## Density of states near the Fermi level and work function across films with (0001) faces

For 21 films with (0001) faces I calculated the density of states near the Fermi level and work function with PBEsol, using GPAW. The results are in the table below. Structure relaxation was done earlier with PBE, and I kept those structures here.

| crystal | crystal structure | film | DOS within 0.2 eV of the Fermi level (states/eV per atom) | work function (eV) |
|---|---|---|---|---|
| Al3Pd2(0001) | P-3m1 | 20.9 Å | 0.24 | 4.3 |
| AlCo2Si2(0001) | P-3m1 | 18.5 Å | 0.28 | 5.0 |
| Zn(0001) | hcp | 4.9 Å | 0.29 | 4.5 |
| In3Ag3Au2(0001) | – | 10 Å, In at the surface | 0.31 | 4.2 |
| ZnIr2Si2(0001) | P-3m1 | 16.5 Å | 0.35 | 5.1 |
| Ga3Ni2(0001) | P-3m1 | 9.8 Å | 0.36 | 4.4 |
| LiZn3(0001) | P6_3/mmc | 6.6 Å | 0.38 | 4.2 |
| Mg7Ag2Au3(0001) | – | 13 Å, Ag at the surface | 0.41 | 4.1 |
| Al3Cu2(0001) | P-3m1 | 10.1 Å | 0.43 | 4.3 |
| Mg7Au3Hg2(0001) | – | 13 Å, Hg at the surface | 0.43 | 4.3 |
| Mg7In2Au3(0001) | – | 13 Å, In at the surface | 0.52 | 4.2 |
| Ta3Mo2Si10(0001) | – | 11 Å, Mo at the surface | 0.57 | 4.5 |
| Ti2O3(0001) | R-3c | 4.7 Å | 0.65 | 3.4 |
| TaSi2(0001) | – | 11 Å, Ta at the surface | 0.73 | 4.3 |
| VSi2(0001) | P6_222 | 12.7 Å | 0.84 | 4.2 |
| Co(0001) | – | 12 Å, Co at the surface | 0.85 | 5.1 |
| CoCu2(0001) | P-3m1 | 19.0 Å | 0.87 | 5.0 |
| Ti2Ag(0001) | – | 14 Å, Ag at the surface | 1.01 | 3.9 |
| Rh3Mo(0001) | P6_3/mmc | 8.7 Å | 1.31 | 5.2 |
| Ti(0001) | hcp | 9.3 Å | 1.74 | 4.5 |
| Pd2Rh(0001) | – | 14 Å, Pd at the surface | 2.15 | 5.2 |

I looked for a link between density of states near the Fermi level and work function here and did not find a clear one.